The Poisson's ratio, shear modulus and longitudinal speed of sound of 9 crystals of space group Amm2 are given in the table below. None of these values is measured: each was calculated with PET-OMat-S in UPET.

```
crystal       Poisson's ratio  shear modulus (GPa)  longitudinal speed of sound (km/s)
TaNb4N5                  0.23                  214                                8.06
TiVSi4                   0.25                   83                                7.72
ZrHfTi2Si8               0.22                   87                                6.77
WMoSi3Ge                 0.20                  148                                6.76
Mn2FeCo3P3               0.30                   87                                6.53
MnWSi2                   0.33                   75                                5.67
Ni2CuSn                  0.34                   52                                4.82
Zn2Cd2TeSeS2             0.32                   21                                3.95
InAgSe2                  0.37                   11                                3.23
```

The longitudinal speed of sound ranges from 3.23 km/s for InAgSe2 up to 8.06 km/s for TaNb4N5. The data suggest that the shear modulus tends to increase with the longitudinal speed of sound, even if not every crystal follows this.

TiVSi4 goes against this. Its longitudinal speed of sound is higher than that of WMoSi3Ge (7.72 km/s against 6.76 km/s), yet its shear modulus is lower (83 GPa against 148 GPa). If the table is split into the 4 crystals that contain silicon and the remainder, the mean longitudinal speed of sound is 6.73 km/s for the first group and 5.32 km/s for the second.